The table lists the electron affinity and minimum direct gap of 13 films that contain oxygen, calculated with PBE+D3(BJ) in CP2K.

| crystal | crystal structure | film | electron affinity (eV) | minimum direct gap (eV) |
|---|---|---|---|---|
| LaBiSe2O(100) | P4/nmm | 8.2 Å | 4.206 | 0.69 |
| Bi2TeO2(101) | I4/mmm | 11.3 Å | 3.493 | 0.69 |
| LiGaO2(110) | P4/mmm | 6.4 Å | 5.207 | 0.94 |
| ZnO(10-10) | wurtzite | 8.4 Å | 4.843 | 1.07 |
| GeSnO4(100) | P-42_1m | 9.2 Å | 6.655 | 1.30 |
| Zn3SO2(100) | Imm2 | 5.2 Å | 4.032 | 1.97 |
| Ga2SiGeO7(010) | Cm | 12.2 Å | 5.403 | 2.13 |
| AlInO3(100) | C2/m | 12.8 Å | 4.407 | 2.43 |
| NaLaO2(11-20) | R-3m | 7.2 Å | 1.233 | 2.54 |
| MgO(001) | rock salt | 4.2 Å | 1.888 | 3.44 |
| AlGaO3(0001) | R-3 | 8.8 Å | 3.081 | 3.53 |
| GeO2(0001) | P3_121 | 11.6 Å | 4.728 | 3.74 |
| SiO2(110) | rutile | 14.8 Å | 4.268 | 3.75 |

The electron affinity is largest for GeSnO4(100) (6.655 eV) and smallest for NaLaO2(11-20) (1.233 eV). The table shows no clear relation between electron affinity and minimum direct gap.